**Crystals of space group R3m that contain carbon: lattice parameter a, Drude plasma energy and Fermi velocity**

For 8 crystals of space group R3m that contain carbon, the lattice parameter a, Drude plasma energy and Fermi velocity were calculated with PBEsol using VASP, and the results are collected below.

```
crystal  a (Å)  Drude plasma energy (eV)  mean Fermi velocity (×10⁵ m/s)
MoSiC2   3.092                       3.1                            3.14
TiWC     3.000                       3.2                            2.68
TiMoC    3.021                       3.4                            2.64
TiCrC    2.953                       3.5                            2.38
NbSnC2   3.450                       3.8                            4.36
TaSiC2   3.190                       3.9                            3.73
TaNbC2   3.391                       5.5                            5.41
HfTiCO   3.130                       5.5                            5.44
```

As a rule, the Fermi velocity and the Drude plasma energy go up together here, though not in every case. It does not hold for MoSiC2 and TiCrC. Here the crystal with the higher Fermi velocity, MoSiC2 (3.14 ×10⁵ m/s against 2.38 ×10⁵ m/s), is also the one whose Drude plasma energy is lower (3.1 eV against 3.5 eV).